# A table of density, mean nearest-neighbour distance and minimum direct gap for crystals that contain phosphorus

Consider the 11 crystals that contain phosphorus in the table below, whose density, mean nearest-neighbour distance and minimum direct gap have been obtained from LDA calculations run in CP2K 2026.2.

```
crystal    structure  density (g/cm³)  mean nearest-neighbour distance (Å)  minimum direct gap (eV)
BP             P-6m2              2.2                                 1.83                     0.69
B6PN5          P-62m              2.3                                 1.49                     0.95
Si5GeP8           Cc              2.8                                 2.23                     0.50
AlPN2           C2/m              3.0                                 1.70                     1.66
Al2GaP3         Imm2              3.0                                 2.35                     1.79
AlGa2BP4          Cm              3.6                                 2.15                     1.02
AlGa3P4         P3m1              3.8                                 2.34                     1.40
Al4Sb2AsP        R3m              3.9                                 2.47                     0.56
Al2InAs2P      I-4m2              4.2                                 2.44                     1.20
In6AsP5        P-4m2              5.0                                 2.54                     0.33
GaInAsP          R3m              5.1                                 2.41                     0.29
```

If we order the crystals by density, the mean nearest-neighbour distance mostly increases along the list, so a higher density tends to come with a larger mean nearest-neighbour distance. A case that runs against it is GaInAsP, whose density of 5.1 g/cm³ exceeds the 3.9 g/cm³ of Al4Sb2AsP, while its mean nearest-neighbour distance of 2.41 Å is smaller than the value for Al4Sb2AsP, 2.47 Å. The 3 crystals that contain indium have a mean density of 4.8 g/cm³, while the others average 3.1 g/cm³. The density ranges from 2.2 g/cm³ for BP up to 5.1 g/cm³ for GaInAsP.

The calculations use LDA, which usually gives slightly smaller volumes than measured and therefore slightly higher densities.